Calculated maximum gap near the Fermi level and substitution energy for zinc-doped crystals

For 17 zinc-doped crystals the table gives maximum gap near the Fermi level and substitution energy. The numbers were calculated with r2SCAN, run in the unnamed plane-wave code.

```
crystal	crystal structure	defect	max. gap near the Fermi level (eV)	substitution energy (eV)
MgAl2O4	spinel	Zn-doped, cell of 56 atoms	5.322	6.400
Al2O3	R3m	Zn-doped, cell of 35 atoms	4.775	5.663
InS	Pnnm	Zn-doped, cell of 32 atoms	1.507	3.803
In2Si2O7	C2/m	Zn-doped, cell of 33 atoms	3.565	3.180
CdSiP2	I-42d	Zn-doped, cell of 32 atoms	1.658	1.854
GaIn5S6	–	Zn-doped, sheet, cell of 36 atoms	1.832	1.119
GaIn3AsP3	Cm	Zn-doped, cell of 32 atoms	0.910	0.755
AlIn5As6	Cm	Zn-doped, cell of 24 atoms	0.482	0.686
GaCuSiSe4	I-4	Zn-doped, cell of 35 atoms	1.957	0.589
PbTe	rock salt	Zn-doped, cell of 32 atoms	1.041	0.587
InCuTe2	I-42d	Zn-doped, cell of 32 atoms	0.345	0.260
Ga2InAs2P	P3m1	Zn-doped, cell of 24 atoms	0.591	0.205
CdTe	wurtzite	Zn-doped, cell of 36 atoms	1.228	0.085
AlAgHg2S4	I-42m	Zn-doped, cell of 40 atoms	0.840	-0.271
GeTe	R3m	Zn-doped, cell of 32 atoms	0.650	-0.430
Ag2SeO4	Fddd	Zn-doped, cell of 28 atoms	0.568	-0.846
MgIn4HgS8	F-43m	Zn-doped, cell of 56 atoms	1.478	-1.328
```

- The maximum gap near the Fermi level spans from Zn-doped InCuTe2, at 0.345 eV, to Zn-doped MgAl2O4, at 5.322 eV.
- A higher substitution energy usually comes with a larger maximum gap near the Fermi level here, with some exceptions.
- Zn-doped AlIn5As6 breaks this: its substitution energy is higher than that of Zn-doped MgIn4HgS8, 0.686 eV against −1.328 eV, yet its maximum gap near the Fermi level is smaller, 0.482 eV against 1.478 eV.
- The 4 crystals that contain oxygen have a mean maximum gap near the Fermi level of 3.558 eV. For the others it is 1.117 eV.

The defects are neutral, and their energies refer to atoms exchanged with the pure elements.